For 11 crystals of two elements, the density, volume per atom and maximum zone-centre phonon frequency without LO shift were computed at the PET-MAD-S 1.6 level in UPET 0.3.1 and are listed here. The column for mean atomic mass came from the formula alone, not from the calculations.

```
crystal  structure  density (g/cm³)  mean atomic mass (u)  volume per atom (Å³)  max. phonon at Γ, no LO shift (cm⁻¹)
RuB2          Pmmn              7.6                  40.9                  8.95                                801.64
Si5Ge3       P-43m              3.5                  44.8                 21.08                                466.31
HfRu     CsCl type             13.7                 139.8                 16.99                                156.52
ScTi5        P-62m              4.2                  47.4                 18.56                                250.35
Ge3As4      P6_3/m              4.5                  73.9                 27.06                                271.27
Pb4P        I4/mmm              9.9                 172.0                 28.93                                124.87
ZrAl        P4/mmm              5.1                  59.1                 19.21                                293.77
MoSi2       I4/mmm              6.3                  50.7                 13.29                                421.99
Cs2S3       Cmc2_1              3.5                  72.4                 34.80                                452.35
AgBi2       I4/mmm             10.7                 175.3                 27.09                                 93.28
TiPd          Pmma              8.3                  77.1                 15.45                                245.38
```

In most cases, the crystals with the higher maximum zone-centre phonon frequency without LO shift showed the lower density. RuB2 and ScTi5 went against the tendency. The maximum zone-centre phonon frequency without LO shift was higher for RuB2 (801.64 cm⁻¹) than for ScTi5 (250.35 cm⁻¹), while the density of RuB2 (7.6 g/cm³) was higher than that of ScTi5 (4.2 g/cm³). We saw the same kind of deviation for MoSi2 and Ge3As4. Here MoSi2 showed the higher maximum zone-centre phonon frequency without LO shift (421.99 cm⁻¹, compared with 271.27 cm⁻¹ for Ge3As4), but the density computed for MoSi2, 6.3 g/cm³, was higher than the 4.5 g/cm³ computed for Ge3As4.